## Crystals of three elements: transverse speed of sound, longitudinal speed of sound and Young's modulus

We calculated transverse speed of sound, longitudinal speed of sound and Young's modulus for 19 crystals of three elements. All values come from PBEsol calculations carried out in the unnamed code.

| crystal | transverse speed of sound (km/s) | longitudinal speed of sound (km/s) | Young's modulus (GPa) |
|---|---|---|---|
| AlGaO3 (R3c) | 4.8 | 8.631 | 312.8 |
| Al3GaP4 (Pm) | 4.0 | 7.261 | 116.7 |
| Zr2HfN3 (P-3m1) | 4.2 | 7.180 | 411.4 |
| SiSn3O8 (P2) | 3.8 | 7.150 | 248.3 |
| ScGa2N3 (Imm2) | 3.5 | 7.049 | 167.7 |
| InAlN2 (P-4m2) | 3.8 | 6.999 | 203.2 |
| Al2RuMo5 (P-4m2) | 3.7 | 6.757 | 320.0 |
| MnFe2Ge (Heusler) | 2.6 | 6.039 | 173.9 |
| ZnGeP2 (P-4m2) | 3.5 | 5.988 | 126.6 |
| Ca3GeO (Imma) | 3.3 | 5.730 | 92.5 |
| Ga3InP4 (Cm) | 3.2 | 5.645 | 113.5 |
| Ga4As3P (Amm2) | 3.0 | 5.149 | 113.2 |
| Ge2SeS (R-3m) | 3.1 | 5.097 | 122.3 |
| TaNbW2 (Heusler) | 2.3 | 4.819 | 235.5 |
| Ba3GaO5 (I4/mcm) | 2.3 | 4.404 | 87.4 |
| ZnPbP2 (I-42d) | 2.4 | 4.307 | 86.6 |
| SnSiO4 (P2_1) | 2.5 | 3.857 | 56.9 |
| WPbO4 (I4_1/a) | 1.7 | 3.574 | 68.7 |
| In4TeS3 (Pm) | 1.9 | 3.208 | 48.4 |

In Young's modulus, the table spans from In4TeS3, at 48.4 GPa, up to Zr2HfN3, at 411.4 GPa. There is a general tendency for a higher Young's modulus to go with a higher longitudinal speed of sound. The comparison of TaNbW2 with Al3GaP4 runs against the tendency: the Young's modulus of TaNbW2 is higher (235.5 GPa against 116.7 GPa), whereas its longitudinal speed of sound is lower (4.819 km/s against 7.261 km/s).